Below you will find 10 crystals that contain lithium, together with their volume per atom and density. These numbers were calculated using VASP 6.6.1 and PBE. Measured volumes are usually slightly smaller than those from PBE, so its densities tend to be slightly too low.

\begin{tabular}{lrr}
\hline
crystal & volume per atom (Å³) & density (g/cm³) \\
\hline
LiAl2O3 (P-3m1) & 14.2 & 2.13 \\
Li3Sc (Cu3Au type) & 21.3 & 1.28 \\
Li2P (P-6m2) & 18.1 & 1.37 \\
Li3F (P31m) & 14.4 & 1.15 \\
LiAg2Si2 (I4/mmm) & 18.7 & 4.95 \\
LiTlF3 (cubic perovskite) & 11.7 & 7.63 \\
LiSi2 (C2/m) & 18.6 & 1.88 \\
LiBi2 (P-6m2) & 26.6 & 8.83 \\
Li2B2C (I4/mmm) & 8.2 & 1.91 \\
Li4C2F (P4/mmm) & 10.2 & 1.64 \\
\hline
\end{tabular}

The volume per atom ranges from 8.2 Å³ for Li2B2C up to 26.6 Å³ for LiBi2. If you compare the volume per atom with the density, you will not find any clear pattern here. The density of a crystal is its mean atomic mass divided by its volume per atom. With the mass in u and the volume in Å³, multiplying by 1.6605 gives the density in g/cm³. Among the crystals in the table, 3 contain fluorine. Their mean volume per atom is 12.1 Å³, whereas the mean for the others is 18.0 Å³.